# Formation energy, volume per atom and density of crystals of space group Pnma

For 11 crystals of space group Pnma we calculated formation energy, volume per atom and density with SevenNet-l3i5, using SevenNet 0.13.0, and collected the results in the table. The column for mean atomic mass is taken from the formula, not from the calculations.

| crystal | mean atomic mass (u) | formation energy (eV/atom) | volume per atom (Å³) | density (g/cm³) |
|---|---|---|---|---|
| WP | 107.41 | -0.41 | 14.72 | 12.1 |
| CoReP | 92.04 | -0.42 | 11.95 | 12.8 |
| PdGe | 89.53 | -0.45 | 16.72 | 8.9 |
| TiNiGe | 59.73 | -0.72 | 14.01 | 7.1 |
| CdSnO3 | 55.82 | -1.40 | 12.69 | 7.3 |
| ZrS2 | 51.78 | -1.42 | 18.20 | 4.7 |
| SrSnO3 | 50.87 | -2.22 | 13.78 | 6.1 |
| ZnSnO3 | 46.42 | -1.48 | 11.50 | 6.7 |
| CdTiO3 | 41.65 | -2.23 | 11.37 | 6.1 |
| LiNbGeO5 | 31.56 | -2.18 | 12.84 | 4.1 |
| Mg2SiO4 | 20.10 | -2.81 | 10.71 | 3.1 |

For the formation energy, the two ends of the table are Mg2SiO4 at -2.81 eV/atom and WP at -0.41 eV/atom. In most pairs, the crystal with the higher mean atomic mass also has the higher formation energy. An exception appears with SrSnO3 (mean atomic mass 50.87 u, formation energy -2.22 eV/atom) and ZnSnO3 (mean atomic mass 46.42 u, formation energy -1.48 eV/atom): the crystal with the higher mean atomic mass, SrSnO3, has the lower formation energy. The 6 crystals that contain oxygen have a mean formation energy of -2.05 eV/atom. The others average -0.68 eV/atom.